### Calculated mean nearest-neighbour distance and surface energy of films with (001) faces

The table lists the mean nearest-neighbour distance and surface energy of 13 films with (001) faces. All values were calculated with PET-MAD-S 1.6 in UPET 0.3.1.

<table>
<tr><th>crystal</th><th>crystal structure</th><th>film</th><th>mean nearest-neighbour distance (Å)</th><th>surface energy (J/m²)</th></tr>
<tr><td>Ca3In2As4(001)</td><td>Pnnm</td><td>4.3 Å</td><td>2.69</td><td>0.79</td></tr>
<tr><td>TiSi(001)</td><td>Pnma</td><td>12.3 Å</td><td>2.45</td><td>2.55</td></tr>
<tr><td>HfC(001)</td><td>rock salt</td><td>4.7 Å</td><td>2.21</td><td>1.88</td></tr>
<tr><td>PtGe(001)</td><td>Pnma</td><td>12.1 Å</td><td>2.51</td><td>1.15</td></tr>
<tr><td>CaBr2(001)</td><td>Pnnm</td><td>6.5 Å</td><td>2.80</td><td>0.44</td></tr>
<tr><td>Nb3Au2(001)</td><td>I4/mmm</td><td>22.7 Å</td><td>2.84</td><td>1.47</td></tr>
<tr><td>Ta2NbC3(001)</td><td>I4/mmm</td><td>13.5 Å</td><td>2.17</td><td>1.39</td></tr>
<tr><td>ZrSb(001)</td><td>P2_13</td><td>11.2 Å</td><td>2.92</td><td>1.13</td></tr>
<tr><td>HfTa2C3(001)</td><td>Immm</td><td>14.4 Å</td><td>2.20</td><td>3.87</td></tr>
<tr><td>TaGe2(001)</td><td>Fddd</td><td>11.1 Å</td><td>2.62</td><td>1.65</td></tr>
<tr><td>HfO2(001)</td><td>Pbca</td><td>10.2 Å</td><td>2.03</td><td>1.86</td></tr>
<tr><td>ZrTi4N5(001)</td><td>Immm</td><td>7.6 Å</td><td>2.03</td><td>3.03</td></tr>
<tr><td>TiSiGe(001)</td><td>C2/c</td><td>4.4 Å</td><td>2.50</td><td>1.68</td></tr>
</table>

A similar mean nearest-neighbour distance does not imply a similar surface energy. Ta2NbC3(001) has 2.17 Å and HfTa2C3(001) has 2.20 Å. The surface energies are 1.39 J/m² and 3.87 J/m². The table shows a tendency. A larger mean nearest-neighbour distance usually comes with a lower surface energy. An exception appears with TiSi(001) and Ta2NbC3(001). With 2.45 Å, TiSi(001) has the larger mean nearest-neighbour distance, while Ta2NbC3(001) has 2.17 Å. The surface energy of TiSi(001), 2.55 J/m², is higher than the 1.39 J/m² of Ta2NbC3(001).